Using GPAW with LDA, we calculated the lattice parameter c, density, formation energy and lattice parameter b of 7 crystals of space group Fddd, and the results are collected in the table.

```
crystal   c (Å)  density (g/cm³)  formation energy (eV/atom)  b (Å)
Ga2Ru    8.6025            9.800                       -0.45   8.08
In2Ru    9.3696           10.518                        0.00   8.70
Al2Ru    8.7084            6.391                       -0.69   7.93
HfSi2    8.7944            8.382                       -0.61   8.49
TiSi2    8.4441            4.248                       -0.66   8.14
ZrSi2    8.8660            5.128                       -0.66   8.56
MoSi2    8.6684            6.455                       -0.50   7.94
```

Formation energy and density tend to rise together here: where the formation energy is higher, the density is usually higher too. Consider TiSi2 and Al2Ru. Although the formation energy of TiSi2 is higher (-0.66 eV/atom against -0.69 eV/atom), its density is lower: 4.248 g/cm³ against 6.391 g/cm³. Along the series TiSi2 4.248 g/cm³, ZrSi2 5.128 g/cm³, HfSi2 8.382 g/cm³, only one element changes, moving down its group, and the density rises at each step. Mean density: 6.053 g/cm³ for the 4 crystals that contain silicon, 8.903 g/cm³ for the others.

LDA usually gives volumes slightly smaller than measured, and so densities slightly too high.